Calculated mean nearest-neighbour distance and formation energy for 11 crystals that contain germanium (PET-OMAD-S, UPET). Mean atomic masses were taken from the formulae and are not outputs of the runs.

| crystal | structure | mean nearest-neighbour distance (Å) | mean atomic mass (u) | formation energy (eV/atom) |
|---|---|---|---|---|
| Ge5Sn3 | P3m1 | 2.575 | 89.91 | 0.049 |
| Si5Ge3 | P3m1 | 2.381 | 44.79 | 0.014 |
| SiGe5Pb4 | Imm2 | 2.608 | 122.00 | 0.256 |
| SiGe2PbN4 | I-4 | 1.952 | 54.57 | -0.052 |
| NbRhGe | half-Heusler | 2.557 | 89.48 | -0.598 |
| TiGe | P6_3/mmc | 2.492 | 60.25 | -0.124 |
| Ti2SiGe3 | C2 | 2.587 | 56.95 | -0.549 |
| Si14GeSn | P-42m | 2.374 | 36.53 | 0.036 |
| Ge3C5 | P-43m | 1.767 | 34.74 | 0.649 |
| ZrGe2 | Fddd | 2.734 | 78.83 | -0.642 |
| SrGe2 | P6/mmm | 2.816 | 77.63 | -0.500 |

Most crystals with a larger mean nearest-neighbour distance have a higher mean atomic mass too, but the trend is not strict. SrGe2 goes against this: its mean nearest-neighbour distance is larger than that of Ge5Sn3 (2.816 Å against 2.575 Å), yet its mean atomic mass of 77.63 u is lower than the 89.91 u of Ge5Sn3. SrGe2 has the largest mean nearest-neighbour distance, at 2.816 Å. Ge3C5 has the smallest, at 1.767 Å.